Here are 16 crystals of space group P-62m, with their density and lattice parameter a as calculated with optB88-vdW using SIESTA. The column for mean atomic mass is the exception here: it is read off the formula, not computed.

```
crystal      density (g/cm³)  a (Å)  mean atomic mass (u)
Zr3Cu3AuPb2            10.25   6.76                119.52
Zr3Cu4Pb2               9.33   6.75                104.70
TiCoSi                  5.69   6.06                 44.96
Cs3NbAl2C3              4.69   6.21                 64.63
KS                      1.95   8.53                 35.58
HfCoB                  11.62   6.08                 82.74
Zr3CuAu3Pb2            12.01   7.23                149.17
Hf3As2S3                7.84   7.21                 97.69
HfRuB                  12.20   6.54                 96.79
TiIrSi                 10.00   6.36                 89.39
Hf3P2S3                 7.37   7.14                 86.70
Zr3Au4Pb2              12.96   8.22                163.99
HfFeB                  11.46   6.23                 81.72
Mg4PI5                  3.54   8.28                 76.27
Mg4PCl5                 2.03   7.48                 30.54
HfGaCo                 11.16   6.94                102.38
```

No clear pattern links density and lattice parameter a among these crystals.

A word of caution: calculations like these do not show that each crystal can be made, and some have never existed outside of paper.